### Crystals that contain yttrium: calculated shear modulus and transverse speed of sound

This table collects calculated shear modulus and transverse speed of sound for 10 crystals that contain yttrium, obtained with PET-OMAD-S in UPET.

```json
[
  {"crystal": "La3YAl8", "structure": "P-4m2", "shear modulus (GPa)": 37.2, "transverse speed of sound (km/s)": 2.80},
  {"crystal": "YMg2AsC", "structure": "P4mm", "shear modulus (GPa)": 52.4, "transverse speed of sound (km/s)": 3.57},
  {"crystal": "YSc2AlN4", "structure": "C2/m", "shear modulus (GPa)": 127.7, "transverse speed of sound (km/s)": 5.16},
  {"crystal": "YScN2", "structure": "I4_1/amd", "shear modulus (GPa)": 131.1, "transverse speed of sound (km/s)": 4.99},
  {"crystal": "Y3ZnTl2", "structure": "P-3m1", "shear modulus (GPa)": 23.3, "transverse speed of sound (km/s)": 1.68},
  {"crystal": "YVAl6", "structure": "Cmcm", "shear modulus (GPa)": 62.0, "transverse speed of sound (km/s)": 4.06},
  {"crystal": "LuYP2O8", "structure": "I-4m2", "shear modulus (GPa)": 70.9, "transverse speed of sound (km/s)": 3.65},
  {"crystal": "YZn", "structure": "R-3m", "shear modulus (GPa)": 14.8, "transverse speed of sound (km/s)": 1.67},
  {"crystal": "YScN2", "structure": "P2/m", "shear modulus (GPa)": 136.5, "transverse speed of sound (km/s)": 5.09},
  {"crystal": "YRu2Si2", "structure": "I4/mmm", "shear modulus (GPa)": 72.3, "transverse speed of sound (km/s)": 3.19}
]
```

- The transverse speed of sound generally follows the shear modulus: a higher shear modulus mostly comes with a higher transverse speed of sound.
- YRu2Si2 has a higher shear modulus than YVAl6 (72.3 GPa against 62.0 GPa), yet its transverse speed of sound is lower: 3.19 km/s against 4.06 km/s.
- The shear modulus ranges from 14.8 GPa for YZn to 136.5 GPa for YScN2 (P2/m).
- A mean shear modulus of 131.8 GPa holds for the 3 crystals that contain scandium, and a mean of 47.6 GPa for all others.